Effective electron mass and mean nearest-neighbour distance in crystals of space group Cm

With GFN1-xTB in tblite, we calculate the effective electron mass and mean nearest-neighbour distance of 7 crystals of space group Cm and list them below. The mean atomic mass does not come from the calculations. It follows from the formula.

| crystal | electron mass (mₑ) | mean atomic mass (u) | mean nearest-neighbour distance (Å) |
|---|---|---|---|
| B4P3N | 0.6 | 18.8 | 1.80 |
| B4AsP3 | 0.6 | 26.4 | 1.99 |
| AlB3PN3 | 1.1 | 16.6 | 1.58 |
| GaB3P2N2 | 0.3 | 24.0 | 1.77 |
| B8P3N5 | 1.0 | 15.6 | 1.67 |
| Si5PbC6 | 0.4 | 35.0 | 1.94 |
| W2Mo2Se3S5 | 0.9 | 79.7 | 2.45 |

The mean nearest-neighbour distance is largest for W2Mo2Se3S5 and smallest for AlB3PN3: 2.45 Å against 1.58 Å. The mean atomic mass and the mean nearest-neighbour distance mostly go up together in this table. The tendency fails for AlB3PN3 against B8P3N5: the mean atomic mass of AlB3PN3 is higher (16.6 u versus 15.6 u), and still its mean nearest-neighbour distance is smaller (1.58 Å versus 1.67 Å).

We cannot tell from such calculations whether every crystal here can be made. A few of them exist only on paper.